Crystals that contain silicon and their mean nearest-neighbour distance, formation energy and density

For 12 crystals that contain silicon, the mean nearest-neighbour distance, formation energy and density were calculated with r2SCAN, using the unnamed code, and the results are collected in the following table. The mean atomic mass is included for reference. It is derived from the formula, not from the calculations.

```
crystal            mean atomic mass (u)  mean nearest-neighbour distance (Å)  formation energy (eV/atom)  density (g/cm³)
Pt8Si7Ge (Pm)                     114.4                                 2.42                      −0.660            12.45
Co3IrSi4 (R3)                      60.2                                 2.32                      −0.497             8.84
HfCoNiSi2 (I-4m2)                  70.5                                 2.37                      −0.734             8.78
TiPtSi2 (Pmc2_1)                   74.8                                 2.41                      −0.515             8.44
LaPd2Si3 (P6/mmm)                  72.7                                 2.67                      −0.640             7.00
Ni8Si5Ge3 (Pm)                     51.7                                 2.29                      −0.383             6.92
Zr2SiGeO8 (I-4)                    34.3                                 1.78                      −3.075             5.59
Ti2SiGe (Cmmm)                     49.1                                 2.60                      −0.507             5.37
LaSi (Pnma)                        83.5                                 2.84                      −0.798             5.36
MoSiC2 (Ima2)                      37.0                                 1.92                       0.277             5.28
Ti2Si3Ge (C2)                      42.1                                 2.55                      −0.476             4.85
Si10SnC (Cm)                       34.3                                 2.23                       0.205             2.95
```

On the whole, the crystals with the higher density are also those with the higher mean atomic mass. Not every pair follows this pattern. For Co3IrSi4 the density is 8.84 g/cm³ and for LaSi it is 5.36 g/cm³, so Co3IrSi4 has the higher density, yet the mean atomic mass of Co3IrSi4, 60.2 u, is lower than the 83.5 u of LaSi. That LaSi is less dense than Co3IrSi4, even with heavier atoms, follows from the greater room its atoms take up: the volume per atom is 25.9 Å³ for LaSi and 11.3 Å³ for Co3IrSi4. Another case that does not follow the tendency concerns Zr2SiGeO8 and Ti2Si3Ge. Zr2SiGeO8 has the higher density of the two (5.59 g/cm³ compared with 4.85 g/cm³), whereas its mean atomic mass is lower, at 34.3 u compared with 42.1 u for Ti2Si3Ge. Ti2Si3Ge has heavier atoms than Zr2SiGeO8, yet it is less dense. The reason is that each atom occupies more volume, at 14.4 Å³ against 10.2 Å³. With density values of 5.36 g/cm³ and 5.28 g/cm³, LaSi and MoSiC2 are close in this respect. Their mean atomic masses, 83.5 u and 37.0 u, are not.